**Calculated maximum atomic spin moments of crystals that contain zinc**

We look at the maximum atomic spin moments of 10 crystals that contain zinc. The numbers are calculated, not measured. The method is r2SCAN, and the program is VASP. Structure relaxation was done separately, with PBE+U. Note the difference in origin: the mean atomic mass is set by the formula, while the other values are calculated.

```
crystal,structure,max. spin moment of an atom (μB),mean atomic mass (u)
V3ZnO6,Cmmm,1.5,31.4
MgMn9Zn2O16,C2,4.4,32.3
ZnCrCuF6,P-31c,3.0,32.8
V5Zn3Fe4O16,P-4m2,4.0,33.2
V3Zn2CoO8,Cmc2_1,2.7,33.6
Sr2Mn2Zn5F18,P-1,4.6,35.3
Mn2ZnO3,Immm,4.5,37.2
Zn4Fe3CoO8,C2/m,3.6,38.5
VZnAgO4,P4_122,0.0,41.2
Zn2CrInO5,P6_3/mmc,2.9,42.0
```

Compare the mean atomic mass with the maximum atomic spin moment. No clear pattern connects the two in this table. The maximum atomic spin moment is largest for Sr2Mn2Zn5F18 (4.6 μB). It is smallest for VZnAgO4 (0.0 μB).